## Crystals that contain carbon and their shear modulus, elastic constant C13, minimum optical phonon frequency and longitudinal speed of sound

Listed here are 12 crystals that contain carbon together with their shear modulus, elastic constant C13, minimum optical phonon frequency and longitudinal speed of sound. The calculations used PET-OMat-S as implemented in UPET.

| crystal | structure | shear modulus (GPa) | C13 (GPa) | min. optical phonon at Γ (cm⁻¹) | longitudinal speed of sound (km/s) |
|---|---|---|---|---|---|
| Ge3C | P-3m1 | 44.4 | 46.25 | 47 | 4.91 |
| Ta6AlSiC4 | P-6m2 | 137.5 | 166.68 | 53 | 5.77 |
| Si3Ge2PbC2 | P3m1 | 51.4 | 43.63 | 56 | 5.42 |
| Cr6AlSiC4 | P-6m2 | 117.2 | 136.94 | 70 | 7.91 |
| CrW3CN3 | P3m1 | 172.4 | 190.04 | 70 | 6.44 |
| Hf3V2CN4 | R-3m | 136.8 | 149.96 | 76 | 6.21 |
| HfCrWC3 | P3m1 | 161.5 | 169.02 | 93 | 6.35 |
| Ge7C5 | R3 | 98.8 | 19.46 | 106 | 6.73 |
| Ta2NbCN2 | P3m1 | 192.0 | 170.19 | 109 | 6.81 |
| ZrHf2CN2 | I4/mmm | 157.7 | 109.93 | 123 | 6.37 |
| TiAlC2 | R-3m | 90.4 | 157.24 | 215 | 8.97 |
| SiC | wurtzite | 186.4 | 39.48 | 256 | 12.01 |

The longitudinal speed of sound is highest for SiC and lowest for Ge3C, at 12.01 km/s and 4.91 km/s respectively. Crystals with a higher minimum optical phonon frequency mostly have a higher longitudinal speed of sound as well.

Compare ZrHf2CN2 with Cr6AlSiC4. ZrHf2CN2 has the higher minimum optical phonon frequency, 123 cm⁻¹ against 70 cm⁻¹, and still its longitudinal speed of sound of 6.37 km/s is lower than the 7.91 km/s of Cr6AlSiC4. The mean longitudinal speed of sound is 5.69 km/s among the 3 crystals that contain germanium and 7.43 km/s among the others.